**Point defects in crystals that contain germanium: density of states near the Fermi level, change in volume per atom and distance to the site's neighbours**

The density of states near the Fermi level, change in volume per atom and distance to the site's neighbours given here for 16 point defects in crystals that contain germanium were obtained by calculation, using r2SCAN as implemented in the unnamed code.

| crystal | crystal structure | defect | DOS within 0.4 eV of the Fermi level (states/eV per atom) | change in volume (%) | mean distance to neighbours (Å) |
|---|---|---|---|---|---|
| Pt2SiGe | Pm | 25% Sb | 0.279 | 3.7 | 2.84 |
| NiPdSiGe | Pm | Pb-doped, cell of 32 atoms | 0.291 | 2.5 | 2.75 |
| Ta2SiGe | Imm2 | Bi-doped, cell of 32 atoms | 0.398 | 2.5 | 2.98 |
| WSiGe | Cmmm | 12.5% Sn | 0.162 | 2.1 | 2.74 |
| FeGe | P2_13 | Sb-doped, cell of 32 atoms | 0.629 | 1.7 | 2.80 |
| GeSn | Imm2 | 10% As | 0.188 | 1.2 | 2.71 |
| Nb5Ge3B | P6_3/mcm | 8.33% Sb | 0.482 | 1.2 | 2.96 |
| Ni2Pd2SiGe3 | Pm | As-doped, cell of 32 atoms | 0.337 | 0.9 | 2.58 |
| Si2GeC | P6_3mc | N-doped, cell of 32 atoms | 0.160 | 0.7 | 2.07 |
| Si2Ge7Sn | R3m | 16.7% Ga | 0.090 | 0.3 | 2.45 |
| Mo3Ge | Pm-3n | 16.7% W | 0.473 | 0.3 | 2.87 |
| SiGeSn | P3m1 | Tl-doped, cell of 24 atoms | 0.124 | 0.1 | 2.62 |
| Si2GeSnC2 | P3m1 | Ga-doped, cell of 54 atoms | 0.097 | −0.1 | 2.27 |
| Sc4Co7Ge6 | Im-3m | 8.33% Si | 0.545 | −0.4 | 2.36 |
| Zn3Ni3Ge2 | Pmm2 | 12.5% Si | 0.395 | −0.7 | 2.57 |
| YRh2Ge2 | I4/mmm | 25% Si | 0.446 | −1.7 | 2.39 |

Of all crystals in the table, Pt2SiGe with 25% Sb has the largest change in volume per atom (3.7 %) and YRh2Ge2 with 25% Si the smallest (−1.7 %). Looking at the change in volume per atom and the distance to the site's neighbours side by side, the two tend to rise together. Not every pair follows the trend. N-doped Si2GeC, whose change in volume per atom is larger than that of Zn3Ni3Ge2 with 12.5% Si (0.7 % versus −0.7 %), has a distance to the site's neighbours of 2.07 Å, which is smaller than the 2.57 Å found for Zn3Ni3Ge2 with 12.5% Si.